**Ionisation energy and minimum direct gap for films with (11-20) faces**

Calculations with HSE06@PBE in GPAW gave the ionisation energy and minimum direct gap shown here. The table contains 11 films with (11-20) faces. Before these calculations, all structures were relaxed with PBEsol.

<table>
<tr><th>crystal</th><th>crystal structure</th><th>film</th><th>ionisation energy (eV)</th><th>minimum direct gap (eV)</th></tr>
<tr><td>Cd2TeSe(11-20)</td><td>P3m1</td><td>13.3 Å</td><td>5.833</td><td>1.8</td></tr>
<tr><td>KBrF6(11-20)</td><td>R-3</td><td>3.8 Å</td><td>9.301</td><td>5.2</td></tr>
<tr><td>MgZn3Se2S2(11-20)</td><td>P3m1</td><td>9.8 Å</td><td>6.529</td><td>3.3</td></tr>
<tr><td>GaAlP2(11-20)</td><td>P3m1</td><td>11.5 Å</td><td>6.012</td><td>2.5</td></tr>
<tr><td>LaAgF4(11-20)</td><td>R-3m</td><td>6.2 Å</td><td>7.080</td><td>4.8</td></tr>
<tr><td>AlGaSbAs(11-20)</td><td>–</td><td>8 Å, Sb at the surface</td><td>4.855</td><td>1.5</td></tr>
<tr><td>MgPbSeS(11-20)</td><td>R3m</td><td>4.0 Å</td><td>5.863</td><td>3.5</td></tr>
<tr><td>Zn2TeS(11-20)</td><td>R3m</td><td>6.1 Å</td><td>6.065</td><td>2.7</td></tr>
<tr><td>MgZnTe2(11-20)</td><td>P3m1</td><td>11.0 Å</td><td>5.990</td><td>2.9</td></tr>
<tr><td>GaAlAs2(11-20)</td><td>P3m1</td><td>8.0 Å</td><td>5.716</td><td>2.3</td></tr>
<tr><td>Al2AsP(11-20)</td><td>R3m</td><td>9.9 Å</td><td>5.908</td><td>2.0</td></tr>
</table>

The largest value of the minimum direct gap is 5.2 eV, for KBrF6(11-20). The smallest is 1.5 eV, for AlGaSbAs(11-20). In most cases, the crystal with the higher ionisation energy also has the larger minimum direct gap. Some pairs break this pattern. Against the trend, the minimum direct gap of GaAlP2(11-20) is smaller than that of MgPbSeS(11-20), at 2.5 eV against 3.5 eV. This holds although the ionisation energy of GaAlP2(11-20) is higher, at 6.012 eV against 5.863 eV. MgPbSeS(11-20) and Al2AsP(11-20) agree closely in ionisation energy, with 5.863 eV and 5.908 eV. They differ clearly in minimum direct gap, with 3.5 eV and 2.0 eV.